Density, Debye temperature and maximum zone-centre phonon frequency without LO shift of crystals that contain mercury

The table below lists the density, Debye temperature and maximum zone-centre phonon frequency without LO shift of 12 crystals that contain mercury, and every value in it was calculated with MACE-MPA-0 in MACE.

\begin{tabular}{lrrr}
\hline
crystal & density (g/cm³) & elastic Debye temperature (K) & max. phonon at Γ, no LO shift (cm⁻¹) \\
\hline
ZnHgSe2 (P3m1) & 6.480 & 176.5 & 187.42 \\
Zn2BeHgTe4 (Pm) & 5.968 & 199.4 & 423.31 \\
MgHg2Te3 (P3m1) & 6.167 & 150.6 & 234.66 \\
Mg2ZnHgO4 (Amm2) & 5.498 & 305.0 & 555.22 \\
SrHgPI (Pmm2) & 5.126 & 154.7 & 304.96 \\
Mg2ZnHg3O6 (C2/m) & 7.965 & 259.3 & 626.33 \\
Hf4Hg3SnO12 (Im-3) & 10.095 & 340.5 & 711.64 \\
Zn2Hg2PbS5 (Imm2) & 5.957 & 162.7 & 288.61 \\
Zn5HgTeS5 (P3m1) & 5.067 & 232.8 & 313.65 \\
HgPd2Pt (C2/m) & 15.123 & 217.2 & 177.93 \\
Zn5HgSe3S3 (P3m1) & 5.161 & 261.1 & 304.29 \\
ZnHgS2 (P3m1) & 5.856 & 220.4 & 300.92 \\
\hline
\end{tabular}

Reading down the column, we find that the Debye temperature is highest for Hf4Hg3SnO12, at 340.5 K, and lowest for MgHg2Te3, at 150.6 K. The maximum zone-centre phonon frequency without LO shift and the Debye temperature generally go up together here: where the maximum zone-centre phonon frequency without LO shift is higher, the Debye temperature is usually higher too. We should not expect the rule to hold for every pair. For SrHgPI and HgPd2Pt, the maximum zone-centre phonon frequency without LO shift values are 304.96 cm⁻¹ and 177.93 cm⁻¹, so SrHgPI has the higher one, but the Debye temperature values are 154.7 K and 217.2 K, and the Debye temperature of SrHgPI is lower. A second exception comes from Zn2BeHgTe4 and Zn5HgSe3S3. Of the two, Zn2BeHgTe4 has the higher maximum zone-centre phonon frequency without LO shift, 423.31 cm⁻¹ against 304.29 cm⁻¹, yet its Debye temperature of 199.4 K is lower than the 261.1 K of Zn5HgSe3S3. SrHgPI and Zn5HgSe3S3 are close in maximum zone-centre phonon frequency without LO shift, at 304.96 cm⁻¹ and 304.29 cm⁻¹, but they differ clearly in Debye temperature, which is 154.7 K for SrHgPI and 261.1 K for Zn5HgSe3S3.